This page collects calculated formation energy and volume per atom for 12 crystals that contain fluorine. The calculations used PBE+U as implemented in VASP.

| crystal | formation energy (eV/atom) | volume per atom (Å³) |
|---|---|---|
| Ti2NiCuF11 (C2/m) | -3.090 | 12.7 |
| CsFe4O5F (C2/m) | -1.454 | 13.0 |
| VCoCu2F7 (Imma) | -2.161 | 13.0 |
| Ca2CoF6 (Cmce) | -3.592 | 13.3 |
| NaInCoF6 (P321) | -2.720 | 13.6 |
| In2CoF8 (P2_1/c) | -2.606 | 14.0 |
| MnAgRhF6 (P4_2nm) | -2.087 | 14.5 |
| SrFe2F8 (I422) | -2.921 | 14.9 |
| CsNa2Fe2F7 (I4/mmm) | -2.753 | 15.3 |
| Cs4MnCu3F12 (Im-3m) | -2.462 | 15.8 |
| KVFeF6 (Imma) | -3.008 | 16.4 |
| CsTl2FeF5 (P4/mbm) | -2.357 | 21.5 |

The volume per atom is largest for CsTl2FeF5 and smallest for Ti2NiCuF11, with values of 21.5 Å³ and 12.7 Å³. We see no clear link between the formation energy and the volume per atom among these crystals.